Table of density and density of states near the Fermi level for crystals that contain platinum

Below are the density and density of states near the Fermi level of 9 crystals that contain platinum, all computed with rev-vdW-DF2 using VASP 6.6.1.

```
crystal,structure,density (g/cm³),DOS within 0.2 eV of the Fermi level (states/eV per atom)
MnPtSn,P4_2/mmc,10.2,0.52
HfPtSe4,P-3m1,8.2,0.10
PtH2O2,P-3m1,8.6,0.36
Hg2Pt,P4/mmm,14.6,0.35
Cr2PtTe4Se2,P3m1,7.5,0.43
ZrPtMoSe6,R3,7.0,0.48
Al4CuPt,P4/mmm,6.0,0.35
TaPtSe4,P2/m,8.5,0.55
TiPtSe4,P2/m,7.1,0.34
```

The density of states near the Fermi level ranges from 0.10 states/eV per atom for HfPtSe4 to 0.55 states/eV per atom for TaPtSe4. There is no clear link between density of states near the Fermi level and density here.